## Calculated maximum atomic spin moment and density of states near the Fermi level of films that contain oxygen

Below are maximum atomic spin moment and density of states near the Fermi level for 14 films that contain oxygen. These are calculated values, obtained with r2SCAN in the unnamed plane-wave code. The geometries used here come from a prior PBEsol relaxation.

```
crystal          crystal structure                     film  max. spin moment of an atom (μB)  DOS within 0.2 eV of the Fermi level (states/eV per atom)
LiFeO2(11-20)                 R-3m                    5.6 Å                              3.52                                                      0.561
Fe2O3(0001)                   R-3c                    4.4 Å                              3.24                                                      0.471
Nb2VWO8(010)                  Cmm2                    3.4 Å                              1.88                                                      0.194
Li4VNiO4F2(100)                  –   9 Å, Ni at the surface                              1.30                                                      0.161
TiRuO4(010)                      –   13 Å, O at the surface                              1.11                                                      0.336
TiVO4(010)                      Pc                   13.7 Å                              1.11                                                      0.161
Ti2Ru2SeO7(010)                  –  13 Å, Se at the surface                              1.09                                                      0.383
V5S2O8(100)                      –   11 Å, S at the surface                              1.07                                                      0.358
VWO4(100)                     Cmmm                    6.6 Å                              1.04                                                      0.339
VO2(100)                    rutile                    4.5 Å                              0.82                                                      0.334
Sr2VO4(001)                 I4/mmm                   18.8 Å                              0.80                                                      0.317
Ti3O5(001)                    Cmcm                    9.9 Å                              0.31                                                      0.350
Ti2Nb2SeO7(100)                  –  13 Å, Se at the surface                              0.23                                                      0.352
Ti2Nb2SO7(100)                   –   13 Å, S at the surface                              0.23                                                      0.357
```

In this table the maximum atomic spin moment and the density of states near the Fermi level show no clear relation. Mean maximum atomic spin moment: 0.68 μB for the 6 crystals that contain titanium, 1.71 μB for the rest.